We calculated minimum direct gap, electron affinity and ionisation energy for 10 films with (001) faces. All values come from RPBE calculations carried out in SIESTA 5.4.2. Before these calculations, all structures were relaxed with PBE.

| crystal | crystal structure | film | minimum direct gap (eV) | electron affinity (eV) | ionisation energy (eV) |
|---|---|---|---|---|---|
| Ag2Te(001) | P2_1/c | 7.7 Å | 0.759 | 3.61 | 4.26 |
| Sc2AlN3(001) | I4/mmm | 6.5 Å | 0.800 | 1.82 | 2.62 |
| Ag2CO3(001) | P2_1/m | 15.0 Å | 0.990 | 4.99 | 5.88 |
| CaSe(001) | rock salt | 8.9 Å | 2.522 | 2.05 | 4.57 |
| MgTi2O5(001) | Cmcm | 10.1 Å | 2.548 | 3.54 | 5.70 |
| ScTaO4(001) | P2/c | 5.1 Å | 2.979 | 3.56 | 6.54 |
| MoPbO4(001) | I4_1/a | 6.2 Å | 3.201 | 3.88 | 6.95 |
| SrZrO3(001) | Pnma | 5.8 Å | 3.683 | 1.20 | 4.86 |
| ScAlO3(001) | C2/m | 6.4 Å | 3.967 | 2.13 | 6.02 |
| HfSiO4(001) | I4_1/a | 5.3 Å | 4.577 | 2.69 | 7.14 |

On the whole, minimum direct gap and ionisation energy rise together in this table: where the minimum direct gap is larger, the ionisation energy is mostly higher too. The tendency does not hold for SrZrO3(001) and Ag2CO3(001). Although the minimum direct gap of SrZrO3(001) is larger (3.683 eV compared with 0.990 eV), its ionisation energy of 4.86 eV is lower than the 5.88 eV of Ag2CO3(001).

Here, too, the tendency does not hold. For ScAlO3(001), the minimum direct gap is larger than for MoPbO4(001) (3.967 eV and 3.201 eV), whereas the ionisation energy is lower (6.02 eV and 6.95 eV). Among these crystals, HfSiO4(001) has the largest minimum direct gap, 4.577 eV, and Ag2Te(001) has the smallest, 0.759 eV. Of the crystals in the table, 7 contain oxygen. Their mean minimum direct gap is 3.135 eV, against 1.360 eV for the others.